For 10 crystals that contain aluminium, the maximum atomic spin moments were calculated with PBEsol. The calculations were done in CP2K. The table shows the results. These calculations start from structures that had already been relaxed with r2SCAN. The mean atomic mass column was not calculated. It comes from the formula of each crystal.

```
crystal	structure	max. spin moment of an atom (μB)	mean atomic mass (u)
Ba2AlOsO6	Fm-3m	1.88	58.8
Al4CoCu2Pt	Cmmm	0.70	61.1
AlNi3	Cu3Au type	0.25	50.8
LaTiAl2O6	P-3m1	0.00	33.7
V6AlSn	Pm-3	0.00	56.4
LaTiAl2O6	Imm2	1.05	33.7
La2AlRuO6	P4/mmm	0.60	50.2
Al7CoNi4Pt2	Pm	0.56	62.3
TiAl3Co3W	R-3m	0.57	61.2
Al8FeRuOs2	Pm	1.05	62.8
```

I could not find a clear trend between the maximum atomic spin moment and the mean atomic mass in this table.